The values below are calculated, not measured. They give the densities of states near the Fermi level of 11 crystals of space group Pm, from r2SCAN+D3(BJ) runs in VASP 6.6.1. The mean atomic mass comes from the formula alone, not from the calculations.

```
crystal     DOS within 0.2 eV of the Fermi level (states/eV per atom)  mean atomic mass (u)
Ga3BSb2N2                                                       0.226                 61.44
PtMoSeS3                                                        0.496                 77.70
Al3BSb2N2                                                       0.232                 45.41
PdPtTe2S2                                                       0.138                103.47
TaSnSe2S2                                                       0.385                 86.95
ZrTeS2                                                          0.037                 70.74
NbPtTe2Se2                                                      0.590                116.85
In3BSb2N2                                                       0.155                 78.35
TiPtTeSe3                                                       0.117                101.24
Pt2Se3S                                                         0.070                109.86
TaWS4                                                           0.361                 82.17
```

The mean atomic mass does not follow the density of states near the Fermi level in any clear way here. The density of states near the Fermi level decreases steadily along Al3BSb2N2 0.232 states/eV per atom, Ga3BSb2N2 0.226 states/eV per atom, In3BSb2N2 0.155 states/eV per atom. Here one element goes down a group of the periodic table. The density of states near the Fermi level ranges from 0.037 states/eV per atom for ZrTeS2 to 0.590 states/eV per atom for NbPtTe2Se2.